# Calculated mean nearest-neighbour distance and minimum direct gap of single layers that contain selenium

This table brings together 11 single layers that contain selenium and reports their mean nearest-neighbour distance and minimum direct gap, which we compute with rSCAN in VASP 6.6.1.

| crystal | mean nearest-neighbour distance (Å) | minimum direct gap (eV) |
|---|---|---|
| InSbTe2Se | 2.90 | 1.0 |
| GeSe | 2.54 | 2.8 |
| ZrSe2 | 2.72 | 1.3 |
| BiAs3Te3Se3 | 2.68 | 0.8 |
| BiSbSe3 | 2.86 | 1.3 |
| GeSb2Te3Se | 2.94 | 0.6 |
| CdSe | 2.55 | 1.6 |
| GeBi2Te3Se | 2.99 | 0.6 |
| WSe2 | 2.53 | 1.6 |
| Sc3BiTe3Se3 | 2.75 | 1.5 |
| InSe | 2.65 | 2.0 |

The mean nearest-neighbour distance ranges from 2.53 Å for WSe2 to 2.99 Å for GeBi2Te3Se. As a rule, the crystals with the larger mean nearest-neighbour distance show the smaller minimum direct gap. One exception involves BiSbSe3 and BiAs3Te3Se3. Although BiSbSe3 has the larger mean nearest-neighbour distance, with 2.86 Å against 2.68 Å, its minimum direct gap of 1.3 eV is larger than that of BiAs3Te3Se3, 0.8 eV. The mean nearest-neighbour distance hardly separates GeSe from WSe2, at 2.54 Å and 2.53 Å, while the minimum direct gap does, at 2.8 eV and 1.6 eV.